# On the mean nearest-neighbour distance and formation energy of crystals of space group R-3m that contain zinc

We calculated the mean nearest-neighbour distance and formation energy of 11 crystals of space group R-3m that contain zinc with MACE-MPA-0, running MACE 0.3.16, and the values are set out in the table below.

```
crystal     mean nearest-neighbour distance (Å)  formation energy (eV/atom)
ZnPb6Te7                                 3.2064                       -0.38
ZnPb6Se7                                 3.0295                       -0.53
ZnPb6S7                                  2.9213                       -0.50
EuZnSe2                                  2.8303                       -1.16
Ce2Zn17                                  2.6510                       -0.23
GdZnPO                                   2.3558                       -1.94
Ca3ZnO4                                  2.3377                       -2.65
ZnCdO2                                   2.2376                       -1.26
Zn2Cu3O5                                 2.1370                       -0.86
Mg6ZnO7                                  2.1261                       -2.63
MgZn3Sn2O8                               2.0327                       -1.77
```

- Where the mean nearest-neighbour distance was larger, the formation energy was mostly higher too.
- One exception was ZnPb6Se7: its mean nearest-neighbour distance was larger than that of Ce2Zn17 (3.0295 Å against 2.6510 Å), yet its formation energy, -0.53 eV/atom, was lower than the -0.23 eV/atom of Ce2Zn17.
- The series ZnPb6S7 2.9213 Å, ZnPb6Se7 3.0295 Å, ZnPb6Te7 3.2064 Å showed a steady rise of the mean nearest-neighbour distance as one element was replaced by the next one down its group.